### Worked example: volume per atom and density of crystals that contain germanium

Let us work through a set of 12 crystals that contain germanium. Their volume per atom and density were calculated with UPET at the PET-OMat-S level and are listed below. Note the difference in kind here: the mean atomic mass comes from the formula alone, not from the calculations.

| crystal | mean atomic mass (u) | volume per atom (Å³) | density (g/cm³) |
|---|---|---|---|
| Ta2PtWSi3Ge (Pm) | 112.21 | 15.485 | 12.0 |
| Cd2Ge2Te3Se (Pmmm) | 103.98 | 26.943 | 6.4 |
| Pd2Pt6Si7Ge (Pm) | 103.28 | 15.457 | 11.1 |
| SrHfRu2Ge2 (Pmn2_1) | 102.25 | 19.488 | 8.7 |
| In2Ge (antifluorite) | 100.76 | 27.119 | 6.2 |
| SiGe2Pb (R3m) | 95.14 | 27.304 | 5.8 |
| HfTiGe2 (P4/mmm) | 92.90 | 18.928 | 8.2 |
| TaSiGe2 (P3m1) | 88.57 | 22.815 | 6.4 |
| GePbP2 (I-42d) | 85.44 | 24.825 | 5.7 |
| Hf3GeO8 (Pmmm) | 61.34 | 12.054 | 8.4 |
| NbSi3Ge2C2 (P3m1) | 43.31 | 14.837 | 4.8 |
| SiGeP2 (Cm) | 40.67 | 17.070 | 4.0 |

The density ranges from 4.0 g/cm³ for SiGeP2 up to 12.0 g/cm³ for Ta2PtWSi3Ge. Now compare mean atomic mass with density. On the whole, the crystals with a higher mean atomic mass are also the ones whose density is higher. Compare In2Ge and Hf3GeO8. In2Ge has the higher mean atomic mass, 100.76 u against 61.34 u. But its density, 6.2 g/cm³, is lower than the 8.4 g/cm³ of Hf3GeO8. Why is In2Ge less dense than Hf3GeO8 when its atoms are heavier? Its volume per atom of 27.119 Å³ is enough larger than the 12.054 Å³ of Hf3GeO8 to outweigh the extra mass. Cd2Ge2Te3Se and SrHfRu2Ge2 also go against the tendency. The mean atomic mass of Cd2Ge2Te3Se is higher (103.98 u versus 102.25 u), and still the density of Cd2Ge2Te3Se, at 6.4 g/cm³, is lower than that of SrHfRu2Ge2, at 8.7 g/cm³. Although its atoms are heavier, Cd2Ge2Te3Se is the less dense of the two, because they take up more room: 26.943 Å³ per atom against 19.488 Å³ for SrHfRu2Ge2. Compare Cd2Ge2Te3Se and Pd2Pt6Si7Ge. Their mean atomic mass is nearly the same (103.98 u and 103.28 u), but their density differs clearly: 6.4 g/cm³ against 11.1 g/cm³.